### Values of band gap, electron affinity and surface energy relative to the bulk and H2 for films with (100) faces that contain tin

Values of band gap, electron affinity and surface energy relative to the bulk and H2 are given for 6 films with (100) faces that contain tin. They were obtained from r2SCAN calculations run in GPAW.

```json
[
  {"crystal": "SiSn(100)", "crystal structure": "Imm2", "film": "4.2 Å, H-capped", "band gap (eV)": 2.101, "electron affinity (eV)": 2.96, "surface energy against bulk and H2 (J/m²)": 0.24},
  {"crystal": "Si3GeSn2(100)", "crystal structure": "Imm2", "film": "6.1 Å, H-capped", "band gap (eV)": 1.040, "electron affinity (eV)": 3.62, "surface energy against bulk and H2 (J/m²)": 0.19},
  {"crystal": "GeSn(100)", "crystal structure": "Pmna", "film": "6.4 Å, H-capped", "band gap (eV)": 1.109, "electron affinity (eV)": 3.64, "surface energy against bulk and H2 (J/m²)": 0.35},
  {"crystal": "Si3Sn(100)", "crystal structure": "Pmn2_1", "film": "4.0 Å, H-capped", "band gap (eV)": 2.234, "electron affinity (eV)": 2.94, "surface energy against bulk and H2 (J/m²)": 0.19},
  {"crystal": "Si2Ge3Sn(100)", "crystal structure": "I-4m2", "film": "6.1 Å, H-capped", "band gap (eV)": 1.265, "electron affinity (eV)": 3.32, "surface energy against bulk and H2 (J/m²)": 0.28},
  {"crystal": "Si2Sn(100)", "crystal structure": "I-4m2", "film": "8.2 Å, H-capped", "band gap (eV)": 1.002, "electron affinity (eV)": 3.61, "surface energy against bulk and H2 (J/m²)": 0.21}
]
```

No crystal in the table exceeds Si3Sn(100) in band gap (2.234 eV), and none falls below Si2Sn(100) (1.002 eV). Crystals with a larger electron affinity tend to have a smaller band gap. A deviation: GeSn(100) has electron affinity 3.64 eV and band gap 1.109 eV, while Si2Sn(100) has electron affinity 3.61 eV and band gap 1.002 eV. Although the electron affinity of GeSn(100) is larger, its band gap is larger.